### Computed ionisation energy, electron affinity and band gap of films with (11-20) faces

The table below lists the ionisation energy, electron affinity and band gap of 9 films with (11-20) faces, all calculated with WC in GPAW. The calculations started from crystal structures that had been relaxed with PBE.

\begin{tabular}{lrrrrr}
\hline
crystal & crystal structure & film & ionisation energy (eV) & electron affinity (eV) & band gap (eV) \\
\hline
ZnS(11-20) & wurtzite & 7.7 Å & 6.31 & 3.7 & 2.6 \\
PbSb2O6(11-20) & P-31m & 5.4 Å & 6.68 & 4.3 & 2.4 \\
CsRbH2(11-20) & R-3m & 8.8 Å & 3.05 & 0.8 & 2.2 \\
LiYNCl(11-20) & R3m & 7.0 Å & 3.66 & 1.7 & 2.0 \\
Ga3AlN4(11-20) & P3m1 & 6.4 Å & 5.94 & 4.0 & 2.0 \\
ZnTe(11-20) & wurtzite & 8.7 Å & 5.42 & 3.5 & 1.9 \\
Al3SbAs2(11-20) & P3m1 & 4.2 Å & 5.36 & 3.6 & 1.8 \\
GaP(11-20) & wurtzite & 7.8 Å & 5.54 & 3.8 & 1.8 \\
AlGaPN(11-20) & R3m & 7.1 Å & 5.43 & 4.5 & 0.9 \\
\hline
\end{tabular}

Across the table, the electron affinity was generally larger for crystals whose ionisation energy was higher. ZnS(11-20) did not follow this tendency. Its ionisation energy was higher than that of AlGaPN(11-20) (6.31 eV against 5.43 eV), yet its electron affinity was smaller, at 3.7 eV against 4.5 eV. Of the crystals in the table, PbSb2O6(11-20) had the highest ionisation energy, at 6.68 eV, and CsRbH2(11-20) the lowest ionisation energy, at 3.05 eV.